## A table of minimum direct gap, formation energy and phonon-limited hole mobility at 300 K for crystals that contain silicon

Using r2SCAN in VASP, we calculated the minimum direct gap, formation energy and phonon-limited hole mobility at 300 K of 15 crystals that contain silicon, and the results are listed below. Mobilities combine HSE06 bands (VASP) with GGA electron–phonon couplings (Quantum ESPRESSO). Not every crystal here is necessarily makeable, and these calculations cannot settle that. Some exist only on paper.

```
crystal     structure  minimum direct gap (eV)  formation energy (eV/atom)  hole mobility at 300 K (cm²/(V s))
SiTe2           I-42d                     1.79                      -0.094                                 180
NbRhSi   half-Heusler                     1.07                      -0.737                                 358
BSi2As          I-42d                     0.27                      -0.094                                 864
GaSiCN           P3m1                     3.32                      -0.558                                  85
SiSn             Pnnm                     0.43                       0.126                                4550
SiGe3           P-4m2                     0.89                       0.010                                1765
Si2BP           I-42d                     0.56                      -0.205                                 686
AlSiP            P3m1                     2.33                      -0.441                                 138
ScAuSi   half-Heusler                     1.71                      -0.746                                 510
TiPtSi   half-Heusler                     2.09                      -1.064                                  65
SiC       zinc blende                     5.06                      -0.362                                 175
BeSiN2          I-42d                     4.21                      -1.438                                  67
AlSiCN           P3m1                     4.82                      -0.987                                  81
InSiCN           P3m1                     1.93                      -0.197                                  53
SiC              Pnnm                     2.27                       0.065                                 803
```

The highest phonon-limited hole mobility at 300 K in the table belongs to SiSn (4550 cm²/(V s)). The lowest phonon-limited hole mobility at 300 K belongs to InSiCN (53 cm²/(V s)). Crystals with a higher formation energy tend to have a higher phonon-limited hole mobility at 300 K as well, though there are exceptions.

Counterexample: InSiCN, formation energy -0.197 eV/atom, phonon-limited hole mobility at 300 K 53 cm²/(V s), against ScAuSi, formation energy -0.746 eV/atom, phonon-limited hole mobility at 300 K 510 cm²/(V s). The formation energy is higher for InSiCN, the phonon-limited hole mobility at 300 K lower. Moving one element down its group gives the series AlSiCN 81 cm²/(V s), GaSiCN 85 cm²/(V s), InSiCN 53 cm²/(V s). Here the phonon-limited hole mobility at 300 K neither rises nor falls steadily.